**Computed effective hole mass and band gap of crystals of space group P-4m2**

For 8 crystals of space group P-4m2, we calculated the effective hole mass and band gap with PBE in FLEUR, and the results are collected below. Before these calculations, all structures had been relaxed using PBEsol. The mean atomic mass is not a calculated result. It follows directly from the chemical formula.

| crystal | mean atomic mass (u) | hole mass (mₑ) | band gap (eV) |
|---|---|---|---|
| B2PN | 17 | 0.26 | 0.41 |
| TiSiC2 | 25 | 1.20 | 0.45 |
| GeSiC2 | 31 | 0.41 | 1.50 |
| ScNbO4 | 34 | 1.27 | 1.89 |
| ScTaO4 | 48 | 1.16 | 2.64 |
| Si7Ge8Sn | 56 | 0.14 | 0.31 |
| CdZnS2 | 60 | 0.34 | 1.51 |
| CdHgS2 | 94 | 0.12 | 0.30 |

There is a general tendency here: where the effective hole mass is larger, the band gap is usually larger as well. This does not hold for TiSiC2 and CdZnS2. The effective hole mass of TiSiC2 is larger (1.20 mₑ against 0.34 mₑ), but its band gap of 0.45 eV is smaller than the 1.51 eV of CdZnS2. The effective hole mass is largest for ScNbO4 and smallest for CdHgS2, at 1.27 mₑ and 0.12 mₑ respectively.